Here are the minimum direct gap and electron affinity for 8 films with (110) faces. All values were calculated with PBE+D4, using CP2K 2026.2. I should mention that the geometries were relaxed with PBEsol before these calculations were done.

```
crystal       crystal structure    film  minimum direct gap (eV)  electron affinity (eV)
NaCl(110)             rock salt  21.8 Å                     4.36                    1.90
ZnCdTe2(110)              I-42d   8.9 Å                     1.72                    3.18
InAs(110)           zinc blende   4.3 Å                     1.60                    3.55
GaB2As3(110)             Cmc2_1  16.1 Å                     1.28                    3.77
AlSb(110)           zinc blende   4.4 Å                     1.61                    3.83
GaP(110)            zinc blende  11.5 Å                     1.79                    4.16
InP(110)            zinc blende  18.7 Å                     1.00                    4.28
AlCuTe2(110)              I-42d   6.4 Å                     0.29                    4.90
```

The electron affinity and the minimum direct gap mostly move in opposite directions here: when the electron affinity is larger, the minimum direct gap tends to be smaller. GaP(110) and InAs(110) go against this. The electron affinity of GaP(110) is larger (4.16 eV against 3.55 eV), but its minimum direct gap is larger than that of InAs(110) (1.79 eV against 1.60 eV).